Here we have 14 point defects in crystals that contain tin, and for each one the table lists the maximum shift of a host atom and outward shift of the neighbours, all calculated with LDA in VASP 6.6.1.

| crystal | crystal structure | defect | max. shift of a host atom (Å) | mean outward shift of neighbours (Å) |
|---|---|---|---|---|
| ZrSnS4 | Imma | Zr vacancy, cell of 23 atoms | 1.0 | -0.01 |
| Si5Sn | P-1 | Si vacancy (site 1 of 5), cell of 23 atoms | 0.9 | 0.24 |
| NaSnP | P6_3mc | Sn vacancy, cell of 23 atoms | 0.4 | -0.28 |
| SnPb2Se3 | P2/m | Se vacancy (site 2 of 4), cell of 23 atoms | 0.2 | -0.10 |
| Si14GeSn | P-42m | Si vacancy (site 5 of 5), cell of 31 atoms | 0.2 | -0.19 |
| ZrSnTe | P4/nmm | Sn vacancy, cell of 23 atoms | 0.2 | -0.07 |
| SiGe2Sn | P3m1 | Ge-on-Sn antisite (site 2 of 3), cell of 36 atoms | 0.2 | -0.14 |
| Ge2Sn | P3m1 | Ge-on-Sn antisite (site 2 of 2), cell of 24 atoms | 0.1 | -0.12 |
| Cs2SnCl6 | Fm-3m | Cl vacancy, cell of 35 atoms | 0.1 | 0.08 |
| Mg2Sn | antifluorite | Sn vacancy, cell of 23 atoms | 0.1 | -0.10 |
| Mg3Sn | Cu3Au type | Sn-on-Mg antisite, cell of 32 atoms | 0.1 | 0.03 |
| Hf2AgIrSn2 | R3m | Ir-on-Hf antisite (10-fold site), cell of 24 atoms | 0.1 | -0.01 |
| Sn3Se5S | P3m1 | S-on-Se antisite (site 2 of 5), cell of 36 atoms | 0.0 | -0.02 |
| HfSnO4 | Cmmm | Hf-on-Sn antisite, cell of 24 atoms | 0.0 | 0.00 |

Nothing in the table has an outward shift of the neighbours above that of the Si vacancy in Si5Sn, 0.24 Å, or below that of the Sn vacancy in NaSnP, -0.28 Å. Knowing the maximum shift of a host atom of one of these crystals wouldn't let us guess its outward shift of the neighbours with any confidence. Split the table into the 3 crystals that contain germanium and the others, and the mean outward shift of the neighbours is -0.15 Å for the first group and -0.02 Å for the second.